### Calculated band gaps for crystals of space group R3m that contain sulfur

This table covers 10 crystals of space group R3m that contain sulfur. The columns give band gaps, calculated with vdW-DF-cx using Quantum ESPRESSO 7.5. All structures come from an earlier relaxation with PBE+D3(BJ). Unlike the other columns, the mean atomic mass follows from the formula and was not calculated.

```
crystal,mean atomic mass (u),band gap (eV)
WSeS,98.3,0.81
MoS2,53.4,0.73
MoSeS,69.0,0.64
WTeS,114.5,0.49
MoTeS,85.2,0.31
Bi2Sb2Se3S3,99.5,0.30
ReSeS,99.1,0.00
NbS2,52.3,0.00
TaTeS,113.5,0.00
NbSeS,68.0,0.00
```

The mean band gap is 0.56 eV among the 3 crystals that contain molybdenum. It is 0.23 eV among the others. No clear pattern links the band gap to the mean atomic mass in this set.